The 12 crystals that contain lithium in this table are compared by effective electron mass and Poisson's ratio. The calculations used r2SCAN and were run in the unnamed code. These calculations say nothing about whether each crystal can be made. Some of the crystals exist only on paper.

| crystal | structure | electron mass (mₑ) | Poisson's ratio |
|---|---|---|---|
| LiScO2 | P4_12_12 | 0.622 | 0.366 |
| Sr2LiReO6 | Fm-3m | 0.973 | 0.259 |
| Li2HgSiSe4 | I-42m | 0.188 | 0.311 |
| Li2In2SeS3 | C2 | 0.300 | 0.307 |
| LiGa3As2Se2 | P-4m2 | 0.114 | 0.264 |
| LiInCo4Se8 | F-43m | 0.334 | 0.297 |
| Na2LiLu3Rh3Sb3 | Imm2 | 0.241 | 0.288 |
| CsLiCrO4 | F-43m | 3.682 | 0.333 |
| NaLiAl2O4 | C222_1 | 0.467 | 0.281 |
| Li2NbBiO6 | R-3 | 0.625 | 0.242 |
| LiScCo4Se8 | F-43m | 0.738 | 0.332 |
| Li2NbSbO6 | R-3 | 0.757 | 0.218 |

In this set of crystals, effective electron mass and Poisson's ratio appear to be unrelated. CsLiCrO4 has the largest effective electron mass in the table (3.682 mₑ). The smallest effective electron mass is found for LiGa3As2Se2 (0.114 mₑ).